### Table of densities of states near the Fermi level for crystals that contain lutetium

This table holds calculated densities of states near the Fermi level for 8 crystals that contain lutetium. The method is PBE, and the program is Elk. All structures were first relaxed with PBEsol. The calculations here then started from them. The column with the mean atomic mass needs no calculation. The formula fixes it.

```
crystal    structure  DOS within 0.2 eV of the Fermi level (states/eV per atom)  mean atomic mass (u)
LuH2        fluorite                                                       0.19                  59.0
LuIn3     Cu3Au type                                                       0.42                 129.9
LuAl2    cubic Laves                                                       0.59                  76.3
LuNi2    cubic Laves                                                       0.62                  97.5
LuWAs3          R-3c                                                       0.62                 116.7
LuPt3     Cu3Au type                                                       0.72                 190.1
LuBr2       fluorite                                                       0.88                 111.6
LuN2        fluorite                                                       1.23                  67.7
```

The density of states near the Fermi level ranges from 0.19 states/eV per atom for LuH2 up to 1.23 states/eV per atom for LuN2. No clear link between the mean atomic mass and the density of states near the Fermi level shows up in these rows.